**Table of work function, surface energy and density of states near the Fermi level for films with (11-20) faces that contain sulfur**

The values below are work function, surface energy and density of states near the Fermi level of 13 films with (11-20) faces that contain sulfur, computed with PBEsol as implemented in the unnamed code.

| crystal | crystal structure | film | work function (eV) | surface energy (J/m²) | DOS within 0.2 eV of the Fermi level (states/eV per atom) |
|---|---|---|---|---|---|
| Sc3S2(11-20) | R-3m | 3.6 Å | 3.183 | 1.28 | 1.5 |
| Zr2S(11-20) | CdI2 type | 10.6 Å | 3.395 | 1.82 | 0.9 |
| Ti2SeS(11-20) | P-6m2 | 11.5 Å | 3.806 | 1.31 | 0.8 |
| MnFeSeS(11-20) | R3m | 5.2 Å | 4.412 | 0.81 | 0.8 |
| NbS(11-20) | NiAs type | 9.8 Å | 4.000 | 1.36 | 0.8 |
| LiNiSO(11-20) | P3m1 | 7.5 Å | 3.549 | 1.14 | 0.6 |
| VTl2CS(11-20) | P-6m2 | 5.2 Å | 3.880 | 0.63 | 0.6 |
| Ti2CS(11-20) | P6_3/mmc | 7.9 Å | 3.798 | 2.55 | 0.5 |
| Zr2CS(11-20) | P6_3/mmc | 5.1 Å | 3.445 | 2.43 | 0.5 |
| NiS(11-20) | R3m | 18.8 Å | 5.256 | 0.81 | 0.4 |
| Ta2CS(11-20) | R-3m | 14.6 Å | 4.007 | 2.31 | 0.4 |
| Cd4TeS3(11-20) | R-3m | 5.8 Å | 4.949 | 0.69 | 0.4 |
| Cd3SeS2(11-20) | P-3m1 | 5.8 Å | 4.987 | 0.77 | 0.3 |

Where the work function is larger, the density of states near the Fermi level is usually lower. MnFeSeS(11-20) has a larger work function than Ti2CS(11-20) (4.412 eV against 3.798 eV), yet its density of states near the Fermi level is higher: 0.8 states/eV per atom against 0.5 states/eV per atom.